For 13 crystals of space group P2_1/c, the Debye temperature and mean nearest-neighbour distance listed in the table are results of calculations carried out with SevenNet at the SevenNet-l3i5 level.

```
crystal    elastic Debye temperature (K)  mean nearest-neighbour distance (Å)
NbAlO4                            732.29                                1.897
NbGaO4                            570.03                                2.028
LuYAl2O6                          477.89                                1.856
LaYAl2O6                          461.33                                1.866
HfNbO4                            452.93                                2.080
NaBO2                             418.56                                1.596
Gd2LuScO6                         416.41                                2.161
ZnSnN2                            386.89                                2.055
CoAgP4                            327.74                                2.242
NiPtAs4                           287.07                                2.416
CdP4                              253.95                                2.296
CoAgSb4                           169.49                                2.582
CoAgBi4                            88.65                                2.659
```

Taken together, the entries show the mean nearest-neighbour distance falling as the Debye temperature grows in most cases, so that a higher Debye temperature mostly goes with a smaller mean nearest-neighbour distance. One departure from the trend concerns NbGaO4 and NaBO2. Although the Debye temperature of NbGaO4 is higher, at 570.03 K compared with 418.56 K, its mean nearest-neighbour distance is larger, 2.028 Å against 1.596 Å. The comparison of NbAlO4 with LuYAl2O6 also breaks the pattern: with 732.29 K against 477.89 K, NbAlO4 has the higher Debye temperature of the two, while its mean nearest-neighbour distance (1.897 Å) is larger than that of LuYAl2O6 (1.856 Å).

Calculations of this kind do not show whether all of these crystals can be made, and some of them exist only on paper.